**Calculated density and mean nearest-neighbour distance for crystals that contain iron**

The values in the table were obtained from EAM calculations in LAMMPS 22 Jul 2025 and cover the density and mean nearest-neighbour distance of 11 crystals that contain iron. No calculation was needed for the mean atomic mass, which followed from the formula.

| crystal | structure | density (g/cm³) | mean nearest-neighbour distance (Å) | mean atomic mass (u) |
|---|---|---|---|---|
| Fe4Co | Fmmm | 8.09 | 2.46 | 56.46 |
| Fe4Co | I4/m | 8.10 | 2.47 | 56.46 |
| Fe3Co | P4/mmm | 8.15 | 2.47 | 56.62 |
| FeCo3 | R-3m | 8.61 | 2.51 | 58.16 |
| Fe3Co10Ni | P3m1 | 8.66 | 2.50 | 58.25 |
| FeCo3Ni3Pt | P4mm | 11.05 | 2.49 | 75.48 |
| Fe8W3Mo | P3m1 | 11.76 | 2.50 | 91.19 |
| FePt2Mo | Pmmm | 15.77 | 2.66 | 135.49 |
| FeCoPt2 | P4/mmm | 16.30 | 2.62 | 126.23 |
| FeCuPt2 | P4/mmm | 16.48 | 2.62 | 127.39 |
| FePt3 | P4/mmm | 19.12 | 2.70 | 160.27 |

- On the whole, the mean nearest-neighbour distance was larger where the mean atomic mass was higher, although the tendency was not strict.
- Against this tendency, FeCo3Ni3Pt had a higher mean atomic mass than FeCo3 (75.48 u against 58.16 u) but a mean nearest-neighbour distance that was smaller (2.49 Å against 2.51 Å).
- FePt3 gave the largest mean nearest-neighbour distance of all the crystals listed (2.70 Å), and Fe4Co (Fmmm) gave the smallest mean nearest-neighbour distance (2.46 Å).